Listed are 10 crystals of three elements with their band gap and mean nearest-neighbour distance, all calculated with r2SCAN0 as implemented in VASP 6.6.1.

\begin{tabular}{lrrr}
\hline
crystal & structure & band gap (eV) & mean nearest-neighbour distance (Å) \\
\hline
ScRhSe & half-Heusler & 0.9 & 2.6037 \\
CdHg2Se3 & Cmc2\_1 & 1.3 & 2.6469 \\
GaInAs2 & P3m1 & 1.4 & 2.4909 \\
CsNa2Bi & Heusler & 1.6 & 3.5258 \\
ScRhTe & half-Heusler & 1.9 & 2.7024 \\
GaInN2 & R-3m & 3.0 & 2.1763 \\
YGaN2 & R-3m & 3.6 & 2.2420 \\
ScAlN2 & P-4m2 & 4.3 & 1.9623 \\
Sc3AlN4 & P-43m & 4.8 & 1.9963 \\
ScAl3N4 & P-43m & 5.5 & 1.9246 \\
\hline
\end{tabular}

In general, the mean nearest-neighbour distance is smaller where the band gap is larger. The tendency does not hold for CsNa2Bi and ScRhSe. With a larger band gap (1.6 eV against 0.9 eV), CsNa2Bi still has a larger mean nearest-neighbour distance (3.5258 Å against 2.6037 Å). The band gap of ScAl3N4, 5.5 eV, is the largest band gap listed, while that of ScRhSe, 0.9 eV, is the smallest band gap.